### Crystals that contain tellurium: calculated formation energy, Young's modulus and transverse speed of sound

For 12 crystals that contain tellurium, the formation energy, Young's modulus and transverse speed of sound were calculated with MACE-MPA-0, using MACE, and are summarised in the table. Mean atomic masses are given for reference and were obtained from the formulae, not from the calculations.

| crystal | mean atomic mass (u) | formation energy (eV/atom) | Young's modulus (GPa) | transverse speed of sound (km/s) |
|---|---|---|---|---|
| FeTeS (P2_1/c) | 71.83 | -0.0902 | 143 | 2.824 |
| Zn3PbTe4 (Pm-3m) | 114.22 | -0.1568 | 51 | 1.690 |
| In2Ag2Te3Se (Fmm2) | 113.39 | -0.3437 | 31 | 1.420 |
| GaInTeSe (C2) | 97.78 | -0.3714 | 23 | 1.352 |
| Cd4TeSeS2 (C2/m) | 90.04 | -0.4290 | 59 | 1.885 |
| Cd4TeSe2S (Pmmm) | 95.91 | -0.4369 | 60 | 1.873 |
| ZnCd3Te2SeS (Pmm2) | 96.11 | -0.5475 | 42 | 1.723 |
| Zn5BeTeS5 (P3m1) | 51.98 | -0.7463 | 81 | 2.725 |
| Mg3TeSe2 (Cmc2_1) | 59.74 | -1.1402 | 43 | 2.174 |
| LaYTe3 (P3m1) | 122.12 | -1.3880 | 28 | 1.339 |
| Sr4TeS3 (Pm-3m) | 71.78 | -1.9815 | 70 | 2.709 |
| ZrHfTeSO2 (P2_1) | 76.90 | -2.2957 | 79 | 1.942 |

On the whole, the transverse speed of sound is lower where the mean atomic mass is higher, although the tendency is not strict. An exception is seen for FeTeS and Mg3TeSe2: FeTeS has the higher mean atomic mass of the two (71.83 u against 59.74 u), yet its transverse speed of sound is higher (2.824 km/s against 2.174 km/s). The highest transverse speed of sound in the table is found for FeTeS (2.824 km/s), the lowest for LaYTe3 (1.339 km/s).